# Maximum zone-centre phonon frequency without LO shift, minimum optical phonon frequency, mean nearest-neighbour distance and elastic constant C44 across a set of crystals of space group P-3m1

Here are the maximum zone-centre phonon frequency without LO shift, minimum optical phonon frequency, mean nearest-neighbour distance and elastic constant C44 I got for 12 crystals of space group P-3m1. All values were calculated in UPET 0.3.1 with PET-OMat-S.

```
crystal     max. phonon at Γ, no LO shift (cm⁻¹)  min. optical phonon at Γ (cm⁻¹)  mean nearest-neighbour distance (Å)  C44 (GPa)
Ta2WC3                                       640                             69.7                               2.2157     219.45
TiCrWN3                                      575                             59.6                               2.0922      93.43
Ga2O3                                        516                           -112.0                               1.9710      11.14
Ni3RuSi2                                     381                            140.1                               2.3683      66.84
CrNiP2                                       354                            183.2                               2.3108     145.62
Al6NiCu2                                     301                             85.8                               2.4579      38.69
Co2NiRu3                                     254                             93.0                               2.4367      39.74
MgMnTe2                                      236                             87.2                               2.9382      17.52
LaMg2Ge2                                     233                            105.2                               2.8314      27.41
NaLiAg2Te2                                   228                             26.9                               2.9485       1.42
MnCrBi2                                      211                             85.2                               2.8683      45.70
ZnPb2Te2Se                                   144                            -30.9                               3.0173       8.76
```

- Of all the crystals in the table, Ta2WC3 came out with the highest maximum zone-centre phonon frequency without LO shift, 640 cm⁻¹, while ZnPb2Te2Se came out with the lowest maximum zone-centre phonon frequency without LO shift, 144 cm⁻¹.
- Crystals with a larger mean nearest-neighbour distance mostly had a lower maximum zone-centre phonon frequency without LO shift.
- One exception was Ta2WC3: its mean nearest-neighbour distance was larger than that of Ga2O3 (2.2157 Å against 1.9710 Å), yet its maximum zone-centre phonon frequency without LO shift was higher (640 cm⁻¹ against 516 cm⁻¹).
- The 3 crystals that contain tellurium had a mean maximum zone-centre phonon frequency without LO shift of 203 cm⁻¹, against 385 cm⁻¹ for the rest.

Negative entries in the phonon frequency table were imaginary frequencies. Where they appeared, the structure was not stable in the form that was computed.